Using r2SCAN as implemented in VASP, we computed the density and lattice parameter a of 8 crystals of the Cu3Au type. The table below summarizes these values. The mean atomic mass in the table is not a calculated result, but follows directly from the chemical formula.

| crystal | mean atomic mass (u) | density (g/cm³) | a (Å) |
|---|---|---|---|
| TiOs3 | 154.64 | 17.78 | 3.8653 |
| Ta3N | 139.21 | 15.09 | 3.9424 |
| Ag3Au | 130.15 | 12.36 | 4.1202 |
| SiGe3 | 61.49 | 5.50 | 4.2023 |
| Si3Te | 52.96 | 4.61 | 4.2409 |
| Y3W | 112.64 | 7.22 | 4.6974 |
| Ca3Pb | 81.86 | 4.21 | 5.0528 |
| La3Tl | 155.28 | 7.90 | 5.0729 |

As a rule, though not without exceptions, a higher mean atomic mass goes along with a higher density in this set. An exception is La3Tl: its mean atomic mass is higher than that of Ta3N (155.28 u against 139.21 u), yet its density is lower (7.90 g/cm³ against 15.09 g/cm³). The lower density of La3Tl compared with Ta3N, despite its heavier atoms, follows from its volume per atom of 32.6 Å³, which exceeds the 15.3 Å³ of Ta3N. With an almost equal mean atomic mass, 154.64 u for TiOs3 and 155.28 u for La3Tl, the two crystals still differ clearly in their density: 17.78 g/cm³ against 7.90 g/cm³. The values of the density span from 4.21 g/cm³, found for Ca3Pb, to 17.78 g/cm³, found for TiOs3.